## Screening results: Young's modulus, Debye temperature, Poisson's ratio and elastic constant C12 for crystals of space group P3m1

Here are 11 crystals of space group P3m1 with their Young's modulus, Debye temperature, Poisson's ratio and elastic constant C12. Every value was computed with PET-MAD-S 1.6, and the runs were done in UPET 0.3.1.

```
crystal     Young's modulus (GPa)  elastic Debye temperature (K)  Poisson's ratio  C12 (GPa)
GaIn5SbAs5                  67.32                            236           0.2928         39
AlGa2Sb2P                   81.40                            294           0.2565         33
GeSn3C2                    117.17                            329           0.2800         51
In6PN5                     117.84                            340           0.3357         93
HfWC                       287.40                            377           0.2950        125
Al3CuPt                    200.06                            440           0.2344         71
Zr2TaSi3C6                 190.89                            512           0.3254         96
Al2GaP2N                   144.71                            541           0.2580         54
Ti3Al2WC2                  276.99                            597           0.1873         59
Si3C                       179.47                            695           0.2381         50
AlB5As2P4                  244.62                            735           0.1847         55
```

As a rule, though not without exceptions, a crystal with a higher Debye temperature in this table also has a higher Young's modulus. An exception to this trend shows up with Si3C and HfWC. Although Si3C has the higher Debye temperature of the two (695 K against 377 K), its Young's modulus is lower, at 179.47 GPa against 287.40 GPa. The highest Debye temperature belongs to AlB5As2P4 and the lowest Debye temperature to GaIn5SbAs5, with 735 K and 236 K respectively.